The table below lists 9 crystals of space group Pmn2_1 that contain arsenic with their lattice parameter a and estimated Vickers hardness, all calculated with PET-OMat-S in UPET.

| crystal | a (Å) | estimated Vickers hardness (GPa) |
|---|---|---|
| Ga2AsP | 3.9686 | 6.55 |
| GaAlAs2 | 4.0541 | 5.96 |
| AlInAs2 | 4.2056 | 4.72 |
| Al2SbAs | 4.2268 | 5.09 |
| Ga2SbAs | 4.2359 | 4.98 |
| In2AsP | 4.2931 | 4.27 |
| Ga2In4Sb3As3 | 4.4310 | 3.62 |
| GaIn2Sb2As | 4.4908 | 3.48 |
| In2SbAs | 4.5397 | 3.33 |

The estimated Vickers hardness ranges from 3.33 GPa for In2SbAs up to 6.55 GPa for Ga2AsP. Crystals with a larger lattice parameter a mostly have a lower estimated Vickers hardness, although this is a tendency rather than a strict rule. Not every pair follows this. Although Al2SbAs has a larger lattice parameter a than AlInAs2 (4.2268 Å against 4.2056 Å), its estimated Vickers hardness is higher (5.09 GPa against 4.72 GPa). For Al2SbAs 5.09 GPa, Ga2SbAs 4.98 GPa, In2SbAs 3.33 GPa, which differ only in one element from the same group, the estimated Vickers hardness decreases from each crystal to the next.